The Poisson's ratios of 10 crystals that contain iron are given below. These values come from calculations with EAM in LAMMPS. The mean atomic masses require no calculation. They are taken from the formulas.

```
crystal	structure	mean atomic mass (u)	Poisson's ratio
Fe2NiPt	P4/mmm	91	0.3882
FeCoPt2	I-4m2	126	0.3838
Fe2NiPt	Pmm2	91	0.3817
FeCoNi4Pt6	I4/mmm	127	0.3785
Fe2NiPd	Pmm2	69	0.3675
Fe3CoNiPd	Cm	65	0.3657
FeCoPd2	P4/mmm	82	0.3570
Fe3Co4Pd	Pm	64	0.3483
Fe2Ni3	Immm	58	0.3257
ZrAlFe4	Pmma	57	0.2978
```

Look at the column for the Poisson's ratio. Its largest entry, 0.3882, is that of Fe2NiPt (P4/mmm). Its smallest entry, 0.2978, is that of ZrAlFe4. The Poisson's ratio and the mean atomic mass go roughly hand in hand here. A higher Poisson's ratio generally comes with a higher mean atomic mass.

Fe2NiPt (P4/mmm) and FeCoNi4Pt6 run against this tendency. Although Fe2NiPt (P4/mmm) has the higher Poisson's ratio (0.3882, compared with 0.3785 for FeCoNi4Pt6), its mean atomic mass of 91 u is lower than the 127 u of FeCoNi4Pt6. Two crystals can match in the Poisson's ratio and still differ in the mean atomic mass. For Fe2NiPt (Pmm2) and FeCoNi4Pt6 the Poisson's ratios are 0.3817 and 0.3785. The mean atomic masses are 91 u and 127 u. We now average the Poisson's ratio over two groups. For the 4 crystals that contain platinum, the mean is 0.3831. For all others it is 0.3437.